For 13 crystals of space group R3m, the elastic constant C13, elastic constant C12 and formation energy were calculated with PET-OMat-S, using UPET 0.3.1, and are collected in the table. The mean atomic mass was obtained from the formula, not from the calculations.

| crystal | mean atomic mass (u) | C13 (GPa) | C12 (GPa) | formation energy (eV/atom) |
|---|---|---|---|---|
| HfNb2CrC4 | 58 | 160 | 147.9 | -0.44 |
| Co2Pt2SnSb | 125 | 107 | 112.5 | -0.03 |
| ZrSiC2 | 36 | 90 | 82.8 | 0.03 |
| TiTaAl3Ni3 | 61 | 86 | 126.0 | -0.41 |
| B4AsPN2 | 22 | 84 | 108.7 | -0.08 |
| Y3Sc3GaN7 | 41 | 81 | 114.8 | -1.56 |
| HfTiC | 79 | 61 | 89.0 | -0.66 |
| CuSbS2 | 62 | 60 | 53.9 | -0.03 |
| InAu2BiSb2 | 160 | 59 | 59.1 | -0.05 |
| CrCuAsI | 79 | 43 | 33.7 | 0.09 |
| Si5Sn3 | 62 | 27 | 34.9 | 0.16 |
| Li4CuAgBi2 | 77 | 19 | 29.5 | -0.31 |
| Li5AlAgSn | 36 | 10 | 20.0 | -0.26 |

The highest elastic constant C13 in the table is found for HfNb2CrC4 (160 GPa), the lowest for Li5AlAgSn (10 GPa). Crystals with a higher elastic constant C12 mostly have a higher elastic constant C13 as well.

Not all crystals follow this pattern. For Y3Sc3GaN7, the elastic constant C12 is 114.8 GPa and thus higher than the 82.8 GPa of ZrSiC2, while the elastic constant C13 of Y3Sc3GaN7 (81 GPa) is lower than that of ZrSiC2 (90 GPa). A further exception is given by TiTaAl3Ni3 and Co2Pt2SnSb: the elastic constant C12 of TiTaAl3Ni3 is higher (126.0 GPa against 112.5 GPa), yet its elastic constant C13 is lower (86 GPa against 107 GPa). A mean elastic constant C13 of 104 GPa is found for the 3 crystals that contain carbon. For the others, the mean is 58 GPa.